The values of ionisation energy, electron affinity and band gap below were calculated, not measured. They cover 6 films with (110) faces and were obtained with HISS+SOC in the unnamed code. All structures come from an earlier relaxation with HSE06.

| crystal | crystal structure | film | ionisation energy (eV) | electron affinity (eV) | band gap (eV) |
|---|---|---|---|---|---|
| Bi2SeO6(110) | Ccce | 8.0 Å | 8.064 | 3.8 | 4.22 |
| Mg2SbN3(110) | Cmc2_1 | 5.1 Å | 6.228 | 3.8 | 2.48 |
| CdSiP2(110) | I-42d | 10.0 Å | 6.158 | 4.2 | 2.01 |
| GaAlAs2(110) | I-42d | 14.0 Å | 5.799 | 4.1 | 1.66 |
| GaAlSb2(110) | I-42d | 4.3 Å | 5.576 | 3.6 | 1.96 |
| Ba4P2O(110) | Cmce | 6.5 Å | 2.831 | 1.4 | 1.39 |

Sorting by the band gap roughly sorts the crystals by the ionisation energy as well, in the same direction. One exception involves GaAlSb2(110) and GaAlAs2(110). Of the two, GaAlSb2(110) has the larger band gap, 1.96 eV to 1.66 eV. Its ionisation energy, at 5.576 eV, is lower than the 5.799 eV of GaAlAs2(110). Bi2SeO6(110) has the largest band gap in the table, at 4.22 eV. Ba4P2O(110) has the smallest, at 1.39 eV.